### Selected sheets that contain selenium and their calculated band gap, electron affinity and ionisation energy

The following table presents the band gap, electron affinity and ionisation energy of 6 sheets that contain selenium, as calculated with PBEsol using GPAW 26.7.0 with local orbitals. Structural relaxation preceded these calculations and was performed with r2SCAN.

| crystal | band gap (eV) | electron affinity (eV) | ionisation energy (eV) |
|---|---|---|---|
| W2SeS3 | 1.74 | 3.8 | 5.559 |
| Mo2SeS3 | 1.50 | 4.3 | 5.790 |
| Bi2Se3 | 1.10 | 4.4 | 5.463 |
| Zr2Se3S | 0.72 | 5.7 | 6.413 |
| BiSb3Te3Se3 | 0.53 | 4.5 | 5.080 |
| Hf4Te5Se3 | 0.00 | 4.8 | 4.820 |

The table shows a tendency for the band gap to decrease as the electron affinity increases, such that crystals with a larger electron affinity mostly have a smaller band gap. One deviation concerns Zr2Se3S and BiSb3Te3Se3. The electron affinity is larger for Zr2Se3S, at 5.7 eV against 4.5 eV, but the band gap of Zr2Se3S, 0.72 eV, is larger than that of BiSb3Te3Se3, 0.53 eV. The values of the electron affinity span the interval between 3.8 eV, found for W2SeS3, and 5.7 eV, found for Zr2Se3S.